## Maximum shift of a host atom and density of states near the Fermi level across oxygen interstitials

For 10 oxygen interstitials we have calculated the maximum shift of a host atom and density of states near the Fermi level with PBE, using the unnamed code, and the results are collected in the following table.

| crystal | crystal structure | defect | max. shift of a host atom (Å) | DOS within 0.4 eV of the Fermi level (states/eV per atom) |
|---|---|---|---|---|
| LuTiSi | P4/nmm | O interstitial, cell of 25 atoms | 0.2 | 0.81 |
| HfN | I4/mmm | O interstitial, +0.75% biaxial strain in the (001) plane, cell of 33 atoms | 0.3 | 0.31 |
| Co3NiSi8 | I4/mmm | O interstitial, cell of 25 atoms | 0.4 | 0.24 |
| NbVN2 | Pmm2 | O interstitial, cell of 33 atoms | 0.7 | 0.22 |
| IrO2 | P4_2/mnm | O interstitial, cell of 25 atoms | 0.7 | 0.47 |
| W2B | I4/mcm | O interstitial, −2% biaxial strain in the (001) plane, cell of 25 atoms | 0.1 | 0.51 |
| Ba3Ti2TaO9 | P4/mmm | O interstitial, cell of 31 atoms | 2.1 | 0.00 |
| LaAs | rock salt | O interstitial, cell of 33 atoms | 0.3 | 0.13 |
| Re7B3 | P6_3mc | O interstitial, cell of 41 atoms | 0.3 | 0.51 |
| Bi | R-3m | O interstitial, cell of 33 atoms | 0.7 | 0.27 |

On the whole, crystals with a higher density of states near the Fermi level tend to have a smaller maximum shift of a host atom, although the trend is not without exceptions. The O interstitial in IrO2 is one case that doesn't fit. Its density of states near the Fermi level of 0.47 states/eV per atom is higher than the 0.13 states/eV per atom of the O interstitial in LaAs. Its maximum shift of a host atom of 0.7 Å is larger than the 0.3 Å of the O interstitial in LaAs. In the table, the O interstitial in LuTiSi has the highest density of states near the Fermi level and the O interstitial in Ba3Ti2TaO9 the lowest, with values of 0.81 states/eV per atom and 0.00 states/eV per atom respectively.